For 12 crystals of three elements, the following table gives the density and volume per atom as calculated with optB88-vdW in SIESTA.

```
crystal            density (g/cm³)  volume per atom (Å³)
Mg2GeSe4 (I-4)               3.838                27.020
ZnCdSe2 (R3m)                5.156                27.030
W2Se3S (Pmm2)                8.483                20.771
SnPbCl6 (P312)               3.652                30.610
ZrMoSi4 (Cmme)               5.334                15.541
K2SnF6 (P-3)                 3.830                14.977
Hf3SnSe8 (P-3m1)             6.773                26.273
ZnCdO2 (I4_1/amd)            7.437                11.711
VCrNi8 (P4/m)                8.680                10.952
Zr5WN6 (C2/m)                8.433                11.880
Al4Ni3Rh (P4/mmm)            6.337                12.673
ZrTiSe6 (Pm)                 5.305                23.982
```

A higher density mostly goes with a smaller volume per atom in this table, although the trend is not strict. Hf3SnSe8 goes against this: its density is higher than that of K2SnF6 (6.773 g/cm³ against 3.830 g/cm³), yet its volume per atom is larger (26.273 Å³ against 14.977 Å³). Although the atoms of Hf3SnSe8 take up more room than those of K2SnF6, Hf3SnSe8 is the denser of the two. This is because its mean atomic mass is higher: 107.2 u compared with 34.5 u. Density is mean atomic mass over volume per atom, so the mass wins out here.